# Table of mean nearest-neighbour distance and band gap, crystals of space group P-3m1 that contain sulfur

The table below lists mean nearest-neighbour distance and band gap for 15 crystals of space group P-3m1 that contain sulfur, calculated with r2SCAN+D3(BJ) in VASP 6.6.1. The mean atomic mass is not a calculated result. It follows directly from the formula.

| crystal | mean atomic mass (u) | mean nearest-neighbour distance (Å) | band gap (eV) |
|---|---|---|---|
| BS | 21.4 | 1.8203 | 2.3 |
| ZrSi3S8 | 36.0 | 2.3511 | 0.5 |
| Al2SeS | 41.2 | 2.3726 | 1.6 |
| Ga2SeS | 62.6 | 2.3918 | 1.7 |
| Pt3SnS8 | 80.0 | 2.4060 | 1.0 |
| Mo2SeS3 | 61.2 | 2.4228 | 0.4 |
| TaMoS4 | 67.5 | 2.4336 | 0.0 |
| Pt2Se3S | 109.9 | 2.4590 | 0.0 |
| HfWS4 | 81.8 | 2.4733 | 0.0 |
| ZrWS4 | 67.2 | 2.4868 | 0.0 |
| NbSnS4 | 56.6 | 2.5173 | 0.0 |
| In2SeS | 85.2 | 2.5827 | 1.1 |
| Hf2Se3S | 104.3 | 2.6101 | 0.9 |
| Zr2Se3S | 75.2 | 2.6378 | 0.7 |
| BiS | 120.5 | 2.8208 | 0.0 |

Of all entries, BiS has the largest mean nearest-neighbour distance, at 2.8208 Å. BS has the smallest, at 1.8203 Å. In most cases, the crystal with the larger mean nearest-neighbour distance also has the higher mean atomic mass. NbSnS4 and Pt3SnS8 do not fit the tendency. The mean nearest-neighbour distance of NbSnS4 is larger (2.5173 Å against 2.4060 Å), while its mean atomic mass is lower (56.6 u against 80.0 u). The substitution series Al2SeS 2.3726 Å, Ga2SeS 2.3918 Å, In2SeS 2.5827 Å shows mean nearest-neighbour distance rising with every step down the group.